The table below lists change in volume per atom, substitution energy and distance to the site's neighbours for 15 cadmium-doped crystals, calculated with PET-OMat-S in UPET 0.3.1.

| crystal | crystal structure | defect | change in volume (%) | substitution energy (eV) | mean distance to neighbours (Å) |
|---|---|---|---|---|---|
| Sc2AlInO6 | R3 | Cd-doped, cell of 40 atoms | 3.7 | 6.06 | 2.2896 |
| FeNi3 | Cu3Au type | Cd-doped, cell of 32 atoms | 2.6 | 1.38 | 2.6019 |
| YSc2Ga2N5 | R-3m | Cd-doped, cell of 30 atoms | 2.4 | 2.07 | 2.3661 |
| Mg2GeO4 | spinel | Cd-doped, cell of 56 atoms | 1.7 | 4.17 | 2.2566 |
| AlCu3 | P4/mmm | Cd-doped, cell of 32 atoms | 1.6 | 1.06 | 2.6814 |
| ZnCu2SiSe4 | Pmn2_1 | Cd-doped, cell of 32 atoms | 1.5 | 0.18 | 2.6749 |
| GaAl3As4 | R3m | Cd-doped, cell of 32 atoms | 1.4 | 1.28 | 2.6047 |
| Ga5As3P2 | R3m | Cd-doped, cell of 30 atoms | 1.3 | 0.81 | 2.5815 |
| AlIr | P3m1 | Cd-doped, −3% biaxial strain in the (0001) plane, cell of 32 atoms | 1.3 | 2.35 | 2.7565 |
| Mg2TaPt3 | P4/mmm | Cd-doped, cell of 24 atoms | 1.1 | 0.93 | 2.8753 |
| Ga6SbAs5 | P31m | Cd-doped, cell of 36 atoms | 1.0 | 0.58 | 2.6325 |
| MgSe | zinc blende | Cd-doped, cell of 54 atoms | 0.4 | 1.26 | 2.6758 |
| Ti3In | P6_3/mmc | Cd-doped, cell of 24 atoms | -0.1 | 0.69 | 2.9605 |
| CuAgHgSiSe4 | I-4 | Cd-doped, cell of 32 atoms | -0.2 | -0.81 | 2.7229 |
| GaInTe2 | I4/mcm | Cd-doped, cell of 32 atoms | -0.2 | 0.27 | 2.8700 |

The substitution energy of Cd-doped Sc2AlInO6 is the highest in the set (6.06 eV), and that of Cd-doped CuAgHgSiSe4 is the lowest (-0.81 eV). As a rule, change in volume per atom and substitution energy go up together here: a larger change in volume per atom mostly comes with a higher substitution energy. The tendency breaks for Cd-doped ZnCu2SiSe4 and Cd-doped MgSe. Although the change in volume per atom of Cd-doped ZnCu2SiSe4 (1.5 %) is larger than that of Cd-doped MgSe (0.4 %), the substitution energy of Cd-doped ZnCu2SiSe4 (0.18 eV) is lower than that of Cd-doped MgSe (1.26 eV). For the 3 entries that contain copper, the average substitution energy comes to 0.14 eV, and for the remainder to 1.82 eV. The defects are neutral, and their energies are for atoms exchanged with the pure elements.